Density of states near the Fermi level and change in volume per atom for a set of point defects in crystals that contain oxygen

Below are density of states near the Fermi level and change in volume per atom for 13 point defects in crystals that contain oxygen, as obtained from calculations with PBEsol in the unnamed plane-wave code.

```
crystal    crystal structure                      defect  DOS within 0.4 eV of the Fermi level (states/eV per atom)  change in volume (%)
SrRuO3                  Cmcm                     5.56% N                                                       0.62                   0.5
LaCuO3                  R-3c                    12.5% Cd                                                       0.26                   3.0
LiCo2O4                 Imma  Cu-doped, cell of 28 atoms                                                       0.64                   0.9
Ti5Ge3O             P6_3/mcm  Mn-doped, cell of 36 atoms                                                       0.60                  -1.3
SrCaIr3O8                R3m   N-doped, cell of 26 atoms                                                       0.46                   0.2
BaRuO3              P6_3/mmc  Sb-doped, cell of 30 atoms                                                       0.60                   2.6
MgCu2O3                 Pmmn   N-doped, cell of 48 atoms                                                       0.33                  -0.2
Ba2MnFeO6             P4/mmm                     8.33% F                                                       0.31                   2.0
Fe2O3                   R-3c  Zn-doped, cell of 40 atoms                                                       0.70                   1.2
La2BiO2               I4/mmm   S-doped, cell of 25 atoms                                                       0.19                   3.4
Ca3InO                 Pm-3m  Hf-doped, cell of 35 atoms                                                       0.50                  -1.3
MgCo3O4                 P2/m  Fe-doped, cell of 32 atoms                                                       0.68                   0.5
NbVO4                   Imm2                       25% N                                                       0.34                  -3.0
```

Within this set, density of states near the Fermi level does not follow change in volume per atom in any clear way. Of all entries, Zn-doped Fe2O3 shows the highest density of states near the Fermi level (0.70 states/eV per atom) and S-doped La2BiO2 the lowest (0.19 states/eV per atom).